### Crystals of space group Pmm2: densities of states near the Fermi level

The table lists the densities of states near the Fermi level of 15 crystals of space group Pmm2, calculated with LDA in Quantum ESPRESSO 7.5. All structures were relaxed with r2SCAN before these calculations. The mean atomic mass is derived from the formula of each crystal and is not a calculated quantity.

```
crystal     DOS within 0.2 eV of the Fermi level (states/eV per atom)  mean atomic mass (u)
Nb3MoN4                                                          0.25                    54
Nb3VN4                                                           0.27                    48
Ag3Sb                                                            0.29                   111
Ta2NbMoP4                                                        0.32                    84
CuAu3                                                            0.32                   164
ZrNb3N4                                                          0.37                    53
TiNb3N4                                                          0.38                    48
ZrHfNb2N4                                                        0.44                    64
Al4Ni2IrRu                                                       0.44                    65
TiTaMo2Si4                                                       0.46                    67
Ta2ReMoP4                                                        0.51                    96
TaNbCN                                                           0.54                    75
V3GeSnC3                                                         0.59                    48
TiNbW2C4                                                         0.64                    70
TiMo                                                             1.11                    72
```

At 1.11 states/eV per atom, the density of states near the Fermi level of TiMo is the highest in the set. That of Nb3MoN4, 0.25 states/eV per atom, is the lowest. In these data, the mean atomic mass gives no clear indication of the density of states near the Fermi level. The 4 crystals that contain titanium have a mean density of states near the Fermi level of 0.65 states/eV per atom, the others one of 0.39 states/eV per atom.